# Calculated change in volume per atom, substitution energy and distance to the site's neighbours of bismuth-doped crystals

For 13 bismuth-doped crystals, the table gives the change in volume per atom, substitution energy and distance to the site's neighbours. These are calculated values, obtained with PET-OMat-S in UPET 0.3.1.

<table>
<tr><th>crystal</th><th>crystal structure</th><th>defect</th><th>change in volume (%)</th><th>substitution energy (eV)</th><th>mean distance to neighbours (Å)</th></tr>
<tr><td>WSiGe</td><td>Cm</td><td>Bi-doped, cell of 36 atoms</td><td>2.9</td><td>3.353</td><td>2.8278</td></tr>
<tr><td>SiGe</td><td>R3m</td><td>Bi-doped, cell of 30 atoms</td><td>2.5</td><td>1.490</td><td>2.6816</td></tr>
<tr><td>ZrHfN2</td><td>P-3m1</td><td>Bi-doped, cell of 32 atoms</td><td>2.1</td><td>6.463</td><td>2.4543</td></tr>
<tr><td>MgZnCdO3</td><td>P3m1</td><td>Bi-doped, −1% biaxial strain in the (0001) plane, cell of 24 atoms</td><td>4.7</td><td>5.953</td><td>2.2984</td></tr>
<tr><td>FeSb3</td><td>Im-3</td><td>Bi-doped, cell of 32 atoms</td><td>0.6</td><td>0.409</td><td>2.6161</td></tr>
<tr><td>Si3Ge3N8</td><td>P-6</td><td>Bi-doped, cell of 28 atoms</td><td>4.3</td><td>4.958</td><td>2.1395</td></tr>
<tr><td>ScInTe2</td><td>R3m</td><td>Bi-doped, cell of 28 atoms</td><td>-0.2</td><td>1.624</td><td>3.0607</td></tr>
<tr><td>Mg4SiGe</td><td>P4/mmm</td><td>Bi-doped, cell of 24 atoms</td><td>3.3</td><td>1.771</td><td>2.9224</td></tr>
<tr><td>ZrO2</td><td>rutile</td><td>Bi-doped, cell of 24 atoms</td><td>2.6</td><td>7.768</td><td>2.2483</td></tr>
<tr><td>ZrSi2Ge3N8</td><td>Imm2</td><td>Bi-doped, cell of 28 atoms</td><td>4.5</td><td>3.871</td><td>2.2238</td></tr>
<tr><td>InN</td><td>wurtzite</td><td>Bi-doped, cell of 36 atoms</td><td>1.7</td><td>1.878</td><td>2.3417</td></tr>
<tr><td>CoNi2S4</td><td>spinel</td><td>Bi-doped, cell of 28 atoms</td><td>8.9</td><td>2.288</td><td>2.5879</td></tr>
<tr><td>Ti4C3N</td><td>Pm-3m</td><td>Bi-doped, cell of 32 atoms</td><td>4.1</td><td>9.034</td><td>2.3105</td></tr>
</table>

In general, crystals with a larger distance to the site's neighbours have a lower substitution energy, although the relation is only approximate. One exception is Bi-doped Ti4C3N, with a distance to the site's neighbours of 2.3105 Å and a substitution energy of 9.034 eV, compared with Bi-doped Si3Ge3N8, with a distance to the site's neighbours of 2.1395 Å and a substitution energy of 4.958 eV. Its distance to the site's neighbours is larger, but its substitution energy is higher. If we split the table, the 5 crystals that contain nitrogen come to a mean distance to the site's neighbours of 2.2940 Å, compared with 2.6554 Å for the remaining ones. The crystals Bi-doped ZrO2 and Bi-doped ZrSi2Ge3N8 have nearly the same distance to the site's neighbours, 2.2483 Å and 2.2238 Å, but clearly different values of substitution energy, 7.768 eV and 3.871 eV. In this table, Bi-doped ScInTe2 has the largest distance to the site's neighbours, at 3.0607 Å, and Bi-doped Si3Ge3N8 the smallest, at 2.1395 Å. These are neutral defects, and the energies assume that atoms are exchanged with the pure elements.